This table summarizes electron affinity, minimum direct gap and ionisation energy of 7 films that contain aluminium, as computed at the LAK level with VASP. Prior to these calculations, the geometries were relaxed using HSE06.

```
crystal          crystal structure    film  electron affinity (eV)  minimum direct gap (eV)  ionisation energy (eV)
SrAlGaS4(100)               P4/nbm  11.0 Å                    3.21                     3.61                   6.792
ZnAlAsSe(11-20)                R3m   8.0 Å                    3.46                     2.69                   5.920
Al4GaAsP4(010)                  Cm   7.8 Å                    4.06                     2.09                   5.996
ZnAlSbTe(11-20)                R3m   8.7 Å                    3.57                     2.06                   5.230
AlBN2(11-20)                   R3m   4.3 Å                    3.30                     1.70                   5.003
AlCdAsSe(11-20)                R3m   6.2 Å                    4.15                     1.48                   5.606
Al2BAs3(010)                  Imm2  22.8 Å                    3.84                     1.40                   4.897
```

In general, ionisation energy and minimum direct gap rise together in this set. Compared with ZnAlAsSe(11-20), Al4GaAsP4(010) has a higher ionisation energy (5.996 eV versus 5.920 eV) and yet a smaller minimum direct gap (2.09 eV versus 2.69 eV). We find the smallest minimum direct gap for Al2BAs3(010), 1.40 eV, and the largest for SrAlGaS4(100), 3.61 eV.